A computational survey of band gap, ionisation energy and electron affinity in films that contain sodium

The band gap, ionisation energy and electron affinity of 15 films that contain sodium were determined by LDA calculations in CP2K and are presented below. Structural relaxation preceded the present calculations and was carried out with PBEsol.

```
crystal,crystal structure,film,band gap (eV),ionisation energy (eV),electron affinity (eV)
NaSnN(11-20),P6_3mc,8.3 Å,0.59,3.606,3.015
Na6BiSb(11-20),P-6m2,10.7 Å,0.29,3.703,3.416
NaLaCd4P4(100),P2/m,21.0 Å,0.73,4.531,3.805
NaSbTe2(11-20),R-3m,4.4 Å,1.26,4.640,3.375
Na3VO4(100),I-42m,5.0 Å,2.61,4.649,2.041
NaBS2(010),P2_1/c,8.2 Å,2.04,5.112,3.074
NaC(110),I4_1/acd,11.9 Å,3.18,5.133,1.951
NaSc2AgO4(010),C2/m,8.0 Å,2.59,5.151,2.561
NaBiTe2(11-20),R3m,10.5 Å,0.88,5.161,4.281
NaAgCl2(110),P4/mmm,11.0 Å,1.13,5.299,4.169
NaN3(100),C2/m,14.8 Å,4.01,5.771,1.757
Na3PS4(001),I-43m,17.3 Å,2.13,5.784,3.656
Na3AsS4(001),I-43m,7.0 Å,2.00,6.194,4.189
K3Na2Cl5(010),Immm,9.1 Å,4.78,6.518,1.742
NaTlGeF6(110),F-43m,11.7 Å,5.07,7.857,2.784
```

The electron affinity generally runs counter to the band gap, being smaller in crystals whose band gap is larger. This tendency is not without exceptions. Although Na3AsS4(001) has the larger band gap (2.00 eV against 0.59 eV for NaSnN(11-20)), its electron affinity of 4.189 eV is larger than that of NaSnN(11-20), 3.015 eV.